**Computed maximum gap near the Fermi level and maximum atomic spin moment of point defects in crystals that contain oxygen**

We calculated maximum gap near the Fermi level and maximum atomic spin moment for 15 point defects in crystals that contain oxygen with AM05 in SIESTA 5.4.2, and the results are collected in the table below. Before these calculations, the structures were relaxed with a different method, PBEsol.

```
crystal    crystal structure                                      defect  max. gap near the Fermi level (eV)  max. spin moment of an atom (μB)
MgMn4O6                  P-1                  Ru-doped, cell of 33 atoms                                0.27                              4.24
Al2CoO4               spinel                Co vacancy, cell of 27 atoms                                0.38                              2.79
Ca2Mn3O8                C2/m                  Sb-doped, cell of 26 atoms                                0.45                              2.68
Y2SiGeO7                  Cm                Si vacancy, cell of 54 atoms                                3.26                              1.10
GeSnO4                  Cmmm                Sn vacancy, cell of 23 atoms                                0.81                              0.77
TiO2                P4_2/mnm                   V-doped, cell of 24 atoms                                1.23                              0.75
GeSn3O8                 Cmmm  Sn vacancy (site 1 of 2), cell of 23 atoms                                0.95                              0.70
BaTiO3                   R3m                   V-doped, cell of 35 atoms                                1.69                              0.65
MgZnO2                  R-3m                  Au-doped, cell of 28 atoms                                0.43                              0.47
Ga2CdO4               spinel                Ga vacancy, cell of 27 atoms                                1.44                              0.41
AlGaIn2O6              P-6m2                In vacancy, cell of 29 atoms                                1.88                              0.34
ScGa2InO6              P-3m1                  Cd-doped, cell of 30 atoms                                1.89                              0.23
SrAs2O6                P-31m                  Si-doped, cell of 27 atoms                                3.48                              0.13
Li2TaNbO6                 R3  Li vacancy (site 1 of 2), cell of 39 atoms                                4.05                              0.07
NaLiNb2O6                 R3         Nb-on-Na antisite, cell of 40 atoms                                2.28                              0.00
```

Sorting by maximum atomic spin moment mostly sorts by maximum gap near the Fermi level in reverse: crystals with a larger maximum atomic spin moment generally show a smaller maximum gap near the Fermi level. The Si vacancy in Y2SiGeO7 goes against this: its maximum atomic spin moment is larger than that of Au-doped MgZnO2 (1.10 μB against 0.47 μB), yet its maximum gap near the Fermi level is larger (3.26 eV against 0.43 eV). The largest maximum atomic spin moment in the table belongs to Ru-doped MgMn4O6, at 4.24 μB, and the smallest to the Nb-on-Na antisite in NaLiNb2O6, at 0.00 μB.